# Table of maximum shift of a host atom, maximum gap near the Fermi level and outward shift of the neighbours for point defects in crystals that contain indium

I ran PBEsol calculations in GPAW 26.7.0 for 11 point defects in crystals that contain indium, and the table gives their maximum shift of a host atom, maximum gap near the Fermi level and outward shift of the neighbours.

| crystal | crystal structure | defect | max. shift of a host atom (Å) | max. gap near the Fermi level (eV) | mean outward shift of neighbours (Å) |
|---|---|---|---|---|---|
| Al2GaInSe6 | R3 | Se vacancy (site 1 of 2), cell of 29 atoms | 1.148 | 0.619 | −0.1 |
| Al3InN4 | P-43m | In vacancy, cell of 31 atoms | 0.041 | 1.634 | 0.0 |
| InAs | zinc blende | As-on-In antisite, cell of 32 atoms | 0.021 | 0.288 | 0.0 |
| Al5InN6 | R3 | Al vacancy (site 2 of 3), cell of 23 atoms | 0.211 | 1.815 | 0.2 |
| InAlN2 | R-3m | In-on-Al antisite, cell of 28 atoms | 0.123 | 1.871 | 0.1 |
| In3AsP2 | P3m1 | In vacancy (next to 3 As and 1 P), cell of 23 atoms | 0.372 | 0.245 | −0.4 |
| InP | zinc blende | P vacancy, cell of 31 atoms | 0.253 | 0.751 | −0.3 |
| AlIn3P4 | P-43m | Al-on-In antisite, cell of 32 atoms | 0.136 | 1.233 | −0.1 |
| ScAl2InN4 | P2/m | N vacancy (next to 3 Al, 1 In and 2 Sc), cell of 31 atoms | 0.285 | 1.371 | 0.1 |
| In2AsP | P3m1 | As vacancy, cell of 35 atoms | 0.470 | 0.265 | −0.2 |
| AlInP2 | P-4m2 | P-on-Al antisite, cell of 32 atoms | 0.036 | 0.557 | 0.0 |

The maximum gap near the Fermi level and the outward shift of the neighbours tend to move together in this set: crystals with a larger maximum gap near the Fermi level usually have a larger outward shift of the neighbours. Against this trend, the P vacancy in InP has an outward shift of the neighbours of −0.3 Å, which is smaller than the 0.0 Å of the As-on-In antisite in InAs, although its maximum gap near the Fermi level of 0.751 eV is larger than the 0.288 eV of the As-on-In antisite in InAs. Comparing the Al-on-In antisite in AlIn3P4 with the P-on-Al antisite in AlInP2 gives another exception, since for the Al-on-In antisite in AlIn3P4 a larger maximum gap near the Fermi level (1.233 eV against 0.557 eV) comes together with an outward shift of the neighbours that is smaller (−0.1 Å against 0.0 Å). At the top of the outward shift of the neighbours range is the Al vacancy in Al5InN6 with 0.2 Å, and at the bottom is the In vacancy in In3AsP2 with −0.4 Å.